A table of crystals that contain nickel with mean nearest-neighbour distance and elastic constant C13

This table lists 8 crystals that contain nickel. For each one it gives the mean nearest-neighbour distance and elastic constant C13. All values were calculated with MACE-MPA-0 in MACE 0.3.16.

| crystal | structure | mean nearest-neighbour distance (Å) | C13 (GPa) |
|---|---|---|---|
| HfNiBi2O6 | R3 | 2.1220 | 58 |
| InNiCuAg | P4/mmm | 2.7021 | 103 |
| MnNi6Pt | P4/mmm | 2.5326 | 156 |
| Co3Ni4Pd8Pt | R3m | 2.5879 | 111 |
| TiCdNiCu | P4mm | 2.6080 | 80 |
| In2Ni3Au | P-3m1 | 2.6466 | 80 |
| Ti3Ni3Si2Ge | P-6 | 2.4290 | 142 |
| MnZn4Ni3 | P4/mmm | 2.5387 | 122 |

The mean nearest-neighbour distance runs from 2.1220 Å for HfNiBi2O6 up to 2.7021 Å for InNiCuAg. What about the mean nearest-neighbour distance and the elastic constant C13? In this table I don't see a clear link between them.